Minimum direct gaps across crystals that contain oxygen

The numbers below are calculated, not measured. They give minimum direct gaps for 15 crystals that contain oxygen, from LDA runs in Quantum ESPRESSO 7.5. Before these runs, the structures were relaxed with a different method, r2SCAN. The mean atomic mass follows from the formula alone. The calculations don't give it.

| crystal | minimum direct gap (eV) | mean atomic mass (u) |
|---|---|---|
| SnC3O8 (C2) | 2.9 | 23.56 |
| SiO2 (fluorite) | 1.8 | 20.03 |
| CsClO3 (R3m) | 5.2 | 43.27 |
| YSbO4 (I4_1/amd) | 2.5 | 45.78 |
| HfO2 (fluorite) | 3.7 | 70.16 |
| GaBO3 (R-3c) | 4.2 | 25.71 |
| SiO2 (P4_12_12) | 5.5 | 20.03 |
| TiSiN2O (Cc) | 2.4 | 23.99 |
| PbZrO3 (Amm2) | 2.8 | 69.28 |
| LiNO3 (R-3c) | 3.4 | 13.79 |
| SnO2 (Fd-3m) | 1.9 | 50.24 |
| Ba2H3NO6 (P-62m) | 2.7 | 32.31 |
| SiO2 (C222_1) | 5.5 | 20.03 |
| TaNbIn2O8 (P2) | 3.5 | 52.62 |
| GeO2 (rutile) | 1.7 | 34.88 |

In this set, mean atomic mass and minimum direct gap look unrelated.